For 7 crystals of space group C2/m we ran SevenNet-l3i5+D3(BJ) calculations in SevenNet 0.13.0. The table shows the resulting density and volume per atom. The mean atomic mass in the table is not a calculated result. It follows directly from the formula.

```json
[
  {"crystal": "Al4GeO8", "density (g/cm³)": 3.9, "mean atomic mass (u)": 23.73, "volume per atom (Å³)": 10.0},
  {"crystal": "Ge3SnO8", "density (g/cm³)": 6.3, "mean atomic mass (u)": 38.72, "volume per atom (Å³)": 10.2},
  {"crystal": "MgGeO3", "density (g/cm³)": 4.7, "mean atomic mass (u)": 28.99, "volume per atom (Å³)": 10.3},
  {"crystal": "Ga4GeO8", "density (g/cm³)": 5.5, "mean atomic mass (u)": 36.89, "volume per atom (Å³)": 11.1},
  {"crystal": "In2Ge2O7", "density (g/cm³)": 5.5, "mean atomic mass (u)": 44.26, "volume per atom (Å³)": 13.3},
  {"crystal": "In4GeO8", "density (g/cm³)": 6.2, "mean atomic mass (u)": 50.76, "volume per atom (Å³)": 13.7},
  {"crystal": "CuBiCl4", "density (g/cm³)": 4.5, "mean atomic mass (u)": 69.05, "volume per atom (Å³)": 25.2}
]
```

CuBiCl4 comes out on top in volume per atom, at 25.2 Å³, while Al4GeO8 sits at the bottom with 10.0 Å³. On the whole, a higher mean atomic mass goes with a larger volume per atom in this table. Expect some exceptions. Not every pair follows this. For Ge3SnO8 the mean atomic mass is 38.72 u and the volume per atom is 10.2 Å³. For MgGeO3 they are 28.99 u and 10.3 Å³. So the higher mean atomic mass here comes with the smaller volume per atom. Replacing one element by the next heavier member of its group raises the volume per atom at each step: Al4GeO8 10.0 Å³, Ga4GeO8 11.1 Å³, In4GeO8 13.7 Å³.